## Calculated band gap, mean nearest-neighbour distance and formation energy of crystals that contain oxygen

In the table, 9 crystals that contain oxygen are given with their band gap, mean nearest-neighbour distance and formation energy, which were obtained from revTPSS calculations in VASP.

```
crystal    structure  band gap (eV)  mean nearest-neighbour distance (Å)  formation energy (eV/atom)
Ca3PbO         Pm-3m            0.0                                 2.63                     -1.5982
Ag3AsO4        P-43n            0.0                                 1.97                     -0.5236
Mg3SeO2        P-3m1            0.0                                 2.30                     -1.9988
Ba2TaAlO6     P4/mmm            0.9                                 2.14                     -3.0239
TaAlPb2O6     P4/mmm            1.4                                 2.09                     -2.2334
KLaTi2O6      P4/mmm            1.9                                 2.11                     -3.0949
BSbO4         P6_422            2.2                                 1.54                     -1.4532
InBO3           R-3c            2.8                                 1.55                     -2.0319
TiO2          P6_222            3.5                                 1.82                     -2.9019
```

A tendency can be seen for the mean nearest-neighbour distance to be smaller in crystals whose band gap is larger. Ba2TaAlO6 and Ag3AsO4 go against this. Although the band gap of Ba2TaAlO6 (0.9 eV) is larger than that of Ag3AsO4 (0.0 eV), a larger mean nearest-neighbour distance is obtained for Ba2TaAlO6: 2.14 Å against 1.97 Å. Another exception is given by TiO2 and BSbO4. The larger band gap is found for TiO2 (3.5 eV against 2.2 eV), but its mean nearest-neighbour distance of 1.82 Å is larger than the 1.54 Å of BSbO4.